Each row is one of 12 crystals that contain iron. The columns give density and formation energy. Every value was calculated with SevenNet-l3i5, using SevenNet 0.13.0.

\begin{tabular}{lrr}
\hline
crystal & density (g/cm³) & formation energy (eV/atom) \\
\hline
BaFe2As2 (I4/mmm) & 6.60 & -0.5921 \\
MnFeCo6Si8 (R3) & 6.52 & -0.5907 \\
Mn2FeCoB4 (Pm) & 6.89 & -0.4532 \\
Fe3Rh3SiGe2 (P-6) & 8.43 & -0.3518 \\
Fe2AsP (P-6m2) & 6.91 & -0.3164 \\
Fe5Ni3B4 (Pm) & 7.72 & -0.2882 \\
V2MnFe (P4/mmm) & 7.45 & -0.2784 \\
MnFeNiPt (P4mm) & 12.28 & -0.0983 \\
Fe2Ni5 (C2/m) & 8.75 & -0.0776 \\
Fe2CoNi2 (P4/n) & 8.49 & -0.0326 \\
FeTe (NiAs type) & 8.24 & -0.0027 \\
Fe2Pt (P-3m1) & 13.64 & 0.1341 \\
\hline
\end{tabular}

The trend is positive. A higher formation energy usually comes with a higher density. Not every pair fits. For V2MnFe, the formation energy is -0.2784 eV/atom, higher than the -0.3518 eV/atom of Fe3Rh3SiGe2. Its density of 7.45 g/cm³ is lower than the 8.43 g/cm³ of Fe3Rh3SiGe2. No crystal here exceeds Fe2Pt in density, at 13.64 g/cm³. None falls below MnFeCo6Si8, at 6.52 g/cm³.